We calculated the density of states near the Fermi level, degree of spin polarisation near the Fermi level and net spin moment per atom of 10 crystals that contain cobalt at the AM05 level with VASP. The values are listed in the table below. All calculations used structures that had been relaxed beforehand with r2SCAN.

<table>
<tr><th>crystal</th><th>structure</th><th>DOS within 0.2 eV of the Fermi level (states/eV per atom)</th><th>degree of spin polarisation (%)</th><th>net moment per atom (μB)</th></tr>
<tr><td>SrCo2As2</td><td>I4/mmm</td><td>0.662</td><td>13.5</td><td>0.2</td></tr>
<tr><td>BaCo2As2</td><td>I4/mmm</td><td>0.741</td><td>19.1</td><td>0.2</td></tr>
<tr><td>MnCo5Ni2</td><td>I4/mmm</td><td>1.192</td><td>41.7</td><td>1.6</td></tr>
<tr><td>CoCu4</td><td>R-3m</td><td>0.599</td><td>46.9</td><td>0.3</td></tr>
<tr><td>MnCo5Pt2</td><td>I4/mmm</td><td>1.260</td><td>47.4</td><td>1.6</td></tr>
<tr><td>Co3Ni4Cu3</td><td>P3m1</td><td>0.964</td><td>57.7</td><td>0.7</td></tr>
<tr><td>MnCo5Pd2</td><td>I4/mmm</td><td>1.121</td><td>63.6</td><td>1.6</td></tr>
<tr><td>BaSrCo2O6</td><td>P4/mmm</td><td>0.713</td><td>74.3</td><td>0.5</td></tr>
<tr><td>BaSrCo2O6</td><td>P-6m2</td><td>0.474</td><td>96.1</td><td>0.2</td></tr>
<tr><td>TiCoF6</td><td>Fm-3m</td><td>0.815</td><td>100.0</td><td>0.4</td></tr>
</table>

In most cases, a crystal whose density of states near the Fermi level is higher also has a net spin moment per atom that is larger. A comparison of BaCo2As2 and CoCu4 runs against this tendency. BaCo2As2 has the higher density of states near the Fermi level of the two (0.741 states/eV per atom against 0.599 states/eV per atom), while its net spin moment per atom (0.2 μB) is smaller than that of CoCu4 (0.3 μB). Across the table, the density of states near the Fermi level is highest for MnCo5Pt2 (1.260 states/eV per atom) and lowest for BaSrCo2O6 (P-6m2) (0.474 states/eV per atom). Of the crystals listed, 3 contain manganese. Their density of states near the Fermi level averages 1.191 states/eV per atom, whereas the remaining crystals average 0.710 states/eV per atom.